Films with (10-10) faces that contain nitrogen: electron affinity, ionisation energy and band gap

For 10 films with (10-10) faces that contain nitrogen we calculated the electron affinity, ionisation energy and band gap with HSE06@PBE in GPAW 26.7.0. The values are set out in the following table. The geometries used here are those obtained from an earlier relaxation with PBE.

```
crystal	crystal structure	film	electron affinity (eV)	ionisation energy (eV)	band gap (eV)
In2AsN(10-10)	–	8 Å, N at the surface	4.56	5.1	0.578
AlIn5N6(10-10)	P31m	10.5 Å	4.69	6.0	1.340
Ga3InN4(10-10)	–	11 Å, In at the surface	4.21	5.6	1.385
AlGa2In3N6(10-10)	P31m	10.1 Å	4.40	6.1	1.717
GaN(10-10)	wurtzite	11.2 Å	3.89	6.5	2.643
Al5InN6(10-10)	P31m	4.8 Å	3.62	6.5	2.827
AlGa5N6(10-10)	P31m	9.6 Å	3.63	6.8	3.151
AlN(10-10)	wurtzite	13.5 Å	2.63	6.6	3.932
Al5GaN6(10-10)	P31m	9.4 Å	2.73	6.8	4.032
BN(10-10)	wurtzite	4.4 Å	1.03	6.6	5.543
```

There is a general tendency for the band gap to be smaller where the electron affinity is larger. Compare AlIn5N6(10-10) with In2AsN(10-10): electron affinity 4.69 eV against 4.56 eV, band gap 1.340 eV against 0.578 eV. Here the larger electron affinity comes with a larger band gap, contrary to the tendency. For the 5 entries that contain indium, the mean electron affinity is 4.30 eV. The remaining entries have a mean of 2.78 eV.